## Crystals that contain tellurium: calculated minimum direct gaps

Using PBE+D3 as implemented in Quantum ESPRESSO, we computed the minimum direct gaps of 15 crystals that contain tellurium. The table below summarizes these values. All structures had previously been relaxed with PBE+D3(BJ), a different method from the one used for the properties. The mean atomic mass listed here is fixed by the formula and is therefore not an outcome of the calculations.

```
crystal             mean atomic mass (u)  minimum direct gap (eV)
Bi2Te2Se (R3m)                       150                     0.36
Bi4Te3S3 (R3m)                       131                     0.30
Sb4Te3Se3 (Pm)                       111                     0.49
Ga2TeSe (P-3m1)                       87                     0.38
Bi2Te3 (R-3m)                        160                     0.25
InTe (R3m)                           121                     0.25
Sb4Te3Se3 (Pmn2_1)                   111                     0.45
BiTeCl (P6_3mc)                      124                     1.23
InBiTeSe2 (R3m)                      122                     0.49
Bi3SbTe6 (Pm)                        151                     0.21
As2Te2Se (R-3m)                       97                     0.24
Ga3InTe4 (P3m1)                      104                     0.27
InTe (P6_3/mmc)                      121                     0.30
BiSbTeSe2 (R3m)                      123                     0.35
InTe (P-6m2)                         121                     0.20
```

Among these crystals, BiTeCl has the largest minimum direct gap at 1.23 eV, while InTe (P-6m2) has the smallest at 0.20 eV. The data give no clear sign that the minimum direct gap depends on the mean atomic mass in this set. The mean atomic mass of BiTeCl (124 u) is close to that of BiSbTeSe2 (123 u), whereas their minimum direct gap is clearly different (1.23 eV and 0.35 eV).